For 9 crystals of three elements, I calculated the density, volume per atom and elastic constant C12 with SevenNet-0 as implemented in SevenNet 0.13.0. The results are collected in the following table.

\begin{tabular}{lrrrr}
\hline
crystal & structure & density (g/cm³) & volume per atom (Å³) & C12 (GPa) \\
\hline
BePt2Si & Heusler & 13.677 & 12.969 & 231.40 \\
Al2PN & R3m & 2.765 & 14.853 & 35.88 \\
CoNi3Pd4 & R-3m & 10.214 & 13.427 & 105.27 \\
MnCuS2 & R-3m & 4.994 & 15.178 & 60.79 \\
Al2GaAs3 & P3m1 & 4.088 & 23.591 & 44.40 \\
B6Sb5As & P3m1 & 5.876 & 17.629 & 89.33 \\
Ti5NbN6 & P-3m1 & 5.842 & 9.860 & 178.01 \\
ScAuO2 & R-3m & 7.977 & 14.255 & 77.33 \\
Co3RuSi8 & R-3m & 5.183 & 13.418 & 144.82 \\
\hline
\end{tabular}

The lowest elastic constant C12 in this set is that of Al2PN (35.88 GPa), and the highest is that of BePt2Si (231.40 GPa). Crystals with a larger volume per atom tend to have a lower elastic constant C12, although the trend is not without exceptions. The tendency does not hold for B6Sb5As and Al2PN. The volume per atom of B6Sb5As is larger (17.629 Å³, against 14.853 Å³ for Al2PN). Its elastic constant C12 is higher (89.33 GPa, against 35.88 GPa).